Tabulated ionisation energy and minimum direct gap for films that contain barium

Calculated values of the ionisation energy and minimum direct gap are given below for 15 films that contain barium. They were obtained with PBE, using GPAW. All calculations were performed on structures that had been relaxed with PBEsol beforehand.

```
crystal           crystal structure                    film  ionisation energy (eV)  minimum direct gap (eV)
BaLaScHfO6(001)                   –  9 Å, Sc at the surface                   5.816                      3.7
BaLaHfBiO6(001)                   –  9 Å, Bi at the surface                   5.242                      3.0
BaH2(010)                      Pnma                  10.3 Å                   3.612                      2.7
BaHfS3(11-20)                  P3m1                   6.7 Å                   5.410                      2.1
BaSnS2(010)                  P2_1/c                  18.0 Å                   3.674                      1.8
BaAg2S2(11-20)                P-3m1                   4.3 Å                   3.895                      1.4
BaLiGaP2(100)                 I-4m2                   4.0 Å                   3.543                      1.0
Ba9GaIn2N9(0001)                  –  8 Å, In at the surface                   3.026                      0.8
Ba9Al2GaN9(0001)                  –  8 Å, Al at the surface                   2.876                      0.8
Ba3GaN3(0001)                     –  8 Å, Ga at the surface                   2.891                      0.8
Ba9Sc2GaN9(0001)                  –  8 Å, Sc at the surface                   2.376                      0.7
BaGe3(10-11)               P6_3/mmc                   3.8 Å                   3.658                      0.6
BaNaP(10-10)                  P-62m                  13.6 Å                   2.372                      0.6
BaPbS2(11-20)                  R-3m                   6.5 Å                   3.496                      0.6
RbBa2PCl2(11-20)              P-6m2                   6.7 Å                   2.426                      0.4
```

A tendency is seen for the ionisation energy to increase with the minimum direct gap: crystals with a larger minimum direct gap mostly show a higher ionisation energy. The tendency does not hold for Ba9GaIn2N9(0001) and BaGe3(10-11). Here Ba9GaIn2N9(0001) has the larger minimum direct gap (0.8 eV, against 0.6 eV for BaGe3(10-11)), but its ionisation energy, 3.026 eV, is lower than the 3.658 eV found for BaGe3(10-11). The mean minimum direct gap is 2.9 eV among the 3 crystals that contain hafnium and 1.0 eV among the remaining ones. Among the crystals listed, BaLaScHfO6(001) has the largest minimum direct gap, at 3.7 eV, whereas the smallest minimum direct gap, 0.4 eV, belongs to RbBa2PCl2(11-20).